The following table gives calculated values for 12 crystals of three elements: the formation energy, effective electron mass, minimum direct gap and volume per atom, obtained with PBEsol in VASP.

\begin{tabular}{lrrrrr}
\hline
crystal & structure & formation energy (eV/atom) & electron mass (mₑ) & minimum direct gap (eV) & volume per atom (Å³) \\
\hline
YAlO3 & R3 & -3.2248 & 0.6 & 4.036 & 11.43 \\
ScIn3N4 & Pm & -0.4544 & 0.1 & 0.710 & 15.16 \\
Hf3SnO8 & Fmm2 & -3.1477 & 0.7 & 3.759 & 11.00 \\
Li3PO4 & I4/mmm & -2.0366 & 1.1 & 3.408 & 7.58 \\
WPbO5 & I4mm & -1.3802 & 0.5 & 0.743 & 20.06 \\
BaMoSe4 & I4\_1/a & -0.7661 & 1.1 & 0.526 & 30.73 \\
MgZn2S3 & Imm2 & -1.0048 & 0.2 & 2.426 & 20.32 \\
AlInP2 & F-43m & -0.3648 & 0.3 & 1.179 & 22.81 \\
Mg2SiO4 & Pnma & -2.9299 & 0.4 & 4.706 & 10.37 \\
TiCdP2 & R3m & -0.1985 & 1.2 & 1.003 & 22.81 \\
Li2Ge2O5 & Ccc2 & -1.9349 & 0.5 & 3.500 & 12.62 \\
Tl2CO3 & P6\_3/mcm & -1.1048 & 0.3 & 0.976 & 16.26 \\
\hline
\end{tabular}

The formation energy mostly follows the volume per atom: crystals with a larger volume per atom generally show a higher formation energy. Not every pair follows the tendency. YAlO3 has the larger volume per atom (11.43 Å³, compared with 7.58 Å³ for Li3PO4), yet its formation energy is lower (-3.2248 eV/atom, compared with -2.0366 eV/atom).